Crystals of space group Cmmm: minimum direct gaps from calculation

FLEUR MaX-R8.1 calculations at the PBE level supplied the minimum direct gaps of the 14 crystals of space group Cmmm collected here. The structures themselves come from an earlier relaxation with PBEsol. One column stands apart: the mean atomic mass follows from the composition, not from the calculations.

| crystal | mean atomic mass (u) | minimum direct gap (eV) |
|---|---|---|
| Cs2Pb2BrCl5 | 93.74 | 1.977 |
| YTaO4 | 55.64 | 2.833 |
| Sr3HfTi2O9 | 45.41 | 2.547 |
| Na3BiO4 | 42.74 | 0.959 |
| BeCdF4 | 32.90 | 4.343 |
| TiSiO4 | 23.32 | 1.119 |
| ScTaO4 | 48.32 | 2.674 |
| SiGe2SnO8 | 35.00 | 1.827 |
| Ti3SiO8 | 24.97 | 1.602 |
| ZrHfO4 | 55.62 | 3.707 |
| AgBiF4 | 65.47 | 1.619 |
| HfTiO4 | 48.39 | 2.288 |
| Na2YTe2F | 68.18 | 1.290 |
| Na2YSe2F | 51.97 | 1.601 |

Of all the crystals listed, BeCdF4 has the largest minimum direct gap (4.343 eV) and Na3BiO4 the smallest minimum direct gap (0.959 eV). No clear link between minimum direct gap and mean atomic mass emerges from these rows. The minimum direct gap of Ti3SiO8 is 1.602 eV, almost that of AgBiF4, 1.619 eV. Their mean atomic masses, 24.97 u and 65.47 u, are clearly apart.